Formation energy, shear modulus, density and elastic constant C11 for crystals that contain nickel

Calculated values of formation energy, shear modulus, density and elastic constant C11 for 17 crystals that contain nickel follow. Method: SevenNet-0. Program: SevenNet.

| crystal | structure | formation energy (eV/atom) | shear modulus (GPa) | density (g/cm³) | C11 (GPa) |
|---|---|---|---|---|---|
| SrZrNi2Sb2 | R3m | -0.71 | 25 | 6.4 | 111.81 |
| NiCu2Pt | P3m1 | 0.00 | 54 | 12.3 | 260.76 |
| Al4Ni2IrRu | R-3m | -0.79 | 41 | 8.3 | 272.53 |
| Al4Ni3Ag | R-3m | -0.29 | 37 | 5.9 | 157.88 |
| HfCoNiSi2 | I-4m2 | -0.79 | 44 | 8.7 | 206.45 |
| Mn2NiCuSb2 | P-4m2 | -0.06 | 21 | 7.2 | 119.62 |
| V3Ni | Pm-3n | -0.19 | 42 | 6.9 | 212.05 |
| AlNi | CsCl type | -0.67 | 35 | 5.9 | 190.42 |
| CoNiRu2 | P-6m2 | 0.14 | 55 | 10.6 | 303.81 |
| Ni6Si2Ge | P-62m | -0.45 | 43 | 7.7 | 244.22 |
| FeCoNi2 | F-43m | 0.00 | 40 | 8.8 | 141.81 |
| TiAl2Co2Ni | P-4m2 | -0.04 | 38 | 5.1 | 163.53 |
| TiAl2CoNi2 | P3m1 | -0.66 | 41 | 6.3 | 249.78 |
| NiRuSi4 | P4/mmm | -0.42 | 14 | 5.3 | 141.65 |
| Co4NiGe | P-6m2 | -0.01 | 54 | 9.0 | 289.95 |
| CoNi4Si10 | R-3m | -0.40 | 20 | 4.8 | 183.67 |
| FeCo2Ni | P4mm | 0.01 | 68 | 8.9 | 263.76 |

As a rule, the shear modulus is higher where the elastic constant C11 is higher. The tendency fails for Al4Ni2IrRu compared with HfCoNiSi2: elastic constant C11 272.53 GPa against 206.45 GPa, yet shear modulus 41 GPa against 44 GPa, so its shear modulus is lower despite its higher elastic constant C11.